The rows hold 12 crystals of space group R-3. Their minimum direct gaps are calculated values, obtained with LDA in Quantum ESPRESSO 7.5. The mean atomic mass is not a calculated result. It follows from the formula.

```
crystal        minimum direct gap (eV)  mean atomic mass (u)
SiPbF6                             5.7                    44
La2ScGaO6                          4.5                    49
Sc2O3                              4.1                    28
LiNbO3                             4.0                    30
LiAsO3                             3.9                    26
ZrCdO3                             3.5                    50
CaMg3O8                            3.4                    20
Li2NbSbO6                          3.4                    32
Li2TaNbO6                          3.0                    38
Ba6Na2TaBiO12                      2.4                    66
Ba6Na2BiAsO12                      2.1                    61
Li2TiMoO6                          1.9                    25
```

The minimum direct gap ranges from 1.9 eV for Li2TiMoO6 to 5.7 eV for SiPbF6. Minimum direct gap and mean atomic mass show no clear relation in this table.